Band gaps of crystals that contain selenium

I calculated the band gaps of 6 crystals that contain selenium with HISS, using the unnamed plane-wave code, and the values are collected in the table below. The crystal structures I started from were relaxed with HSE06. Unlike the other columns, the mean atomic mass needs no calculation. The formula determines it.

| crystal | mean atomic mass (u) | band gap (eV) |
|---|---|---|
| ZnBeTeSe (Pmm2) | 70.2 | 2.61 |
| ZnBeTeSe (P222_1) | 70.2 | 2.75 |
| ZnBeTeSe (Ima2) | 70.2 | 2.75 |
| ZnBeTeSe (I-4m2) | 70.2 | 2.85 |
| HfSe2 (P4_2/nmc) | 112.1 | 1.07 |
| Pb2TeSe (C2/m) | 155.2 | 1.09 |

- I see a general trend: a larger band gap usually comes with a lower mean atomic mass.
- I'd point out Pb2TeSe and HfSe2 as a counterexample. Pb2TeSe has a band gap of 1.09 eV and HfSe2 one of 1.07 eV, while their mean atomic masses are 155.2 u and 112.1 u, so the mean atomic mass of Pb2TeSe is higher.
- Take HfSe2 and Pb2TeSe: the band gap hardly differs (1.07 eV against 1.09 eV), while the mean atomic mass goes from 112.1 u to 155.2 u.